**Crystals of space group C222 that contain gold, calculated lattice parameter b and density**

This entry records lattice parameter b and density for 11 crystals of space group C222 that contain gold. None of the values are measured: each comes from a PET-MAD-S 1.6 calculation in UPET 0.3.1.

```
crystal       b (Å)  density (g/cm³)
AuPdPb8      12.376             11.3
Sr2Au3PdGe4  10.327              9.2
AuPtSn8      11.760              9.0
AuHgSn8      12.271              8.5
AuPdSn8      11.789              8.4
In8CuAu      12.064              8.2
CuAuSn8      11.900              8.1
Sr2AuPd3Ge4  10.156              8.1
Ca2Au3PdSi4  10.065              8.0
Ca2AuPd3Si4   9.934              6.7
Al8Cu2AgAu    8.489              5.6
```

On the whole, crystals with a larger lattice parameter b also have a higher density. The tendency is not without exceptions. It does not hold for In8CuAu against Sr2Au3PdGe4: lattice parameter b 12.064 Å against 10.327 Å, but density 8.2 g/cm³ against 9.2 g/cm³, so the density of In8CuAu is lower.